This table holds the minimum optical phonon frequency and effective hole mass of 14 crystals of space group P2_1/c. The numbers come from PBEsol calculations run in VASP 6.6.1.

```
crystal    min. optical phonon at Γ (cm⁻¹)  hole mass (mₑ)
SnSiO4                              137.55            1.41
KAgO2                               -65.60            1.47
SiGeO4                              168.27            1.25
ZrS2                                 77.67            0.43
TiGeO4                               49.96            1.69
CaMgO4                              100.05            1.93
BaSnO2                               48.17            0.77
TiSiO4                              -76.48            1.69
BaZrAl2O6                           -62.46            1.41
GeSnO4                               51.00            1.44
ZrHfO4                               87.46            1.95
NbAlO4                             -266.53            1.58
Ca2ZrSnS6                            37.21            0.56
RbTlBr4                              19.22            1.57
```

Plot minimum optical phonon frequency against effective hole mass for these crystals. The points show no clear pattern. Of all crystals in the table, SiGeO4 has the highest minimum optical phonon frequency (168.27 cm⁻¹). NbAlO4 has the lowest minimum optical phonon frequency (-266.53 cm⁻¹).

Check the table for negative frequencies. Each one is an imaginary frequency. When you find one, the structure is not stable in this form.